# Crystals that contain oxygen: density and mean nearest-neighbour distance

The table lists the density and mean nearest-neighbour distance of 10 crystals that contain oxygen, calculated with MACE-MPA-0 in MACE.

```
crystal    structure  density (g/cm³)  mean nearest-neighbour distance (Å)
CaTa2PbO6      I-42m              8.9                                2.160
Li2PtO2         Immm              7.3                                2.002
CaHfO3          Pnma              6.8                                2.142
Hf2TiVO8        C222              6.2                                1.990
ZnSiO3          Pnma              5.5                                1.851
Zn3CoO4           Pm              5.3                                1.996
ZnGeO3          C2/c              5.0                                1.812
HfSnO4          Pmma              4.8                                1.984
LiNb2O5         Pmmn              4.4                                1.939
MgSi2SnO7         C2              4.0                                1.716
```

Where the density is higher, the mean nearest-neighbour distance is usually larger too. Compare ZnSiO3 and HfSnO4: the density of ZnSiO3 is higher (5.5 g/cm³ against 4.8 g/cm³), but its mean nearest-neighbour distance is smaller (1.851 Å against 1.984 Å). At 2.160 Å, the mean nearest-neighbour distance of CaTa2PbO6 is the largest in the table. At 1.716 Å, that of MgSi2SnO7 is the smallest.

These calculations say nothing about whether each crystal can be made, and some of them have only been proposed on paper.